### Calculated transverse speed of sound and density for crystals of space group I4_1/amd

This covers 13 crystals of space group I4_1/amd. For each one the table gives transverse speed of sound and density, calculated with SevenNet-0 in SevenNet.

| crystal | transverse speed of sound (km/s) | density (g/cm³) |
|---|---|---|
| HfNbO4 | 2.93 | 8.59 |
| HfO2 | 2.42 | 8.19 |
| MnPbSe2 | 1.92 | 7.05 |
| HfSiO4 | 3.81 | 6.82 |
| MnCdSe2 | 2.18 | 6.15 |
| SnO2 | 2.61 | 5.86 |
| BSbO4 | 4.42 | 5.78 |
| SnSiO4 | 4.11 | 5.27 |
| CaZnO2 | 3.20 | 4.70 |
| ZrSiO4 | 4.49 | 4.48 |
| LuAsS4 | 1.92 | 4.25 |
| TiO2 | 3.61 | 3.77 |
| ZrSiS4 | 2.87 | 3.15 |

I looked for a relation between transverse speed of sound and density. In this table there isn't a clear one.